All values below are calculated results, not measurements: formation energy and mean nearest-neighbour distance of 16 crystals of two elements, obtained with MS2 using VASP.

| crystal | formation energy (eV/atom) | mean nearest-neighbour distance (Å) |
|---|---|---|
| FePd (R-3m) | 0.011 | 2.65 |
| CrGa4 (Im-3m) | -0.106 | 2.40 |
| GeTe (rock salt) | -0.080 | 2.95 |
| TaGe (rock salt) | 0.097 | 2.59 |
| CdS (rock salt) | -0.538 | 2.72 |
| TaAs (I4_1md) | -0.605 | 2.59 |
| LaMg2 (cubic Laves) | -0.129 | 3.26 |
| ZrZn2 (cubic Laves) | -0.327 | 2.73 |
| Nb3Sn (Cu3Au type) | -0.192 | 2.98 |
| CdS (wurtzite) | -0.619 | 2.55 |
| Si3Sb4 (Fd-3m) | 0.470 | 2.63 |
| AlTc2 (I4/mmm) | -0.422 | 2.59 |
| Si3As4 (Fd-3m) | 0.181 | 2.42 |
| AuPb4 (Fd-3m) | 0.257 | 2.69 |
| Ge4Sn (I-4m2) | 0.038 | 2.53 |
| NbAs (I4_1md) | -0.761 | 2.61 |

Knowing the formation energy of a crystal here tells you little about its mean nearest-neighbour distance. The mean nearest-neighbour distance of LaMg2 is the largest in the set (3.26 Å), and that of CrGa4 is the smallest (2.40 Å).